**Density, minimum direct gap and formation energy across crystals of space group Fm-3m**

For 9 crystals of space group Fm-3m, we calculated the density, minimum direct gap and formation energy. The calculations used PBEsol and were carried out in GPAW 26.7.0. The calculations did not produce the mean atomic mass. It follows from the formula of each crystal.

| crystal | density (g/cm³) | minimum direct gap (eV) | mean atomic mass (u) | formation energy (eV/atom) |
|---|---|---|---|---|
| Rb2PtI6 | 5.4 | 0.2 | 125 | −0.9976 |
| KNa2IrF6 | 3.8 | 1.5 | 39 | −2.0417 |
| CaTi2SnO6 | 5.0 | 1.5 | 35 | −2.7102 |
| TiSnF6 | 3.0 | 2.5 | 35 | −2.9622 |
| GaInTl2F6 | 6.7 | 2.0 | 71 | −2.0487 |
| K3ScF6 | 2.6 | 6.3 | 28 | −3.2649 |
| Mg2NbAlO6 | 4.1 | 1.7 | 26 | −2.4696 |
| Ba2CaWO6 | 6.7 | 2.9 | 59 | −2.8692 |
| ZrTiPb2O6 | 8.3 | 2.4 | 65 | −2.4249 |

The density spans a range from 2.6 g/cm³ for K3ScF6 to 8.3 g/cm³ for ZrTiPb2O6. Crystals with a higher density tend to have a higher mean atomic mass as well. Mg2NbAlO6 and TiSnF6 break the pattern. The density of Mg2NbAlO6, 4.1 g/cm³, is higher than the 3.0 g/cm³ of TiSnF6. Even so, its mean atomic mass is lower: 26 u against 35 u. Heavier atoms alone do not make a crystal dense. In TiSnF6, each atom claims 19.15 Å³, against 10.82 Å³ in Mg2NbAlO6. That extra space leaves TiSnF6 with the lower density. Density is mean atomic mass over volume per atom, and here the volume wins. The tendency also breaks down for ZrTiPb2O6 and Rb2PtI6. With 8.3 g/cm³, ZrTiPb2O6 has a higher density than Rb2PtI6, which has 5.4 g/cm³. Even so, the mean atomic mass of ZrTiPb2O6 is lower, at 65 u versus 125 u. The atoms of Rb2PtI6 are heavier than those of ZrTiPb2O6, yet Rb2PtI6 is the less dense of the two. The reason is space. Each atom in Rb2PtI6 takes up 38.53 Å³, against 13.04 Å³ in ZrTiPb2O6. Density is mean atomic mass divided by volume per atom, so the extra room outweighs the extra mass. The 4 crystals that contain fluorine have a mean density of 4.0 g/cm³. The others average 5.9 g/cm³.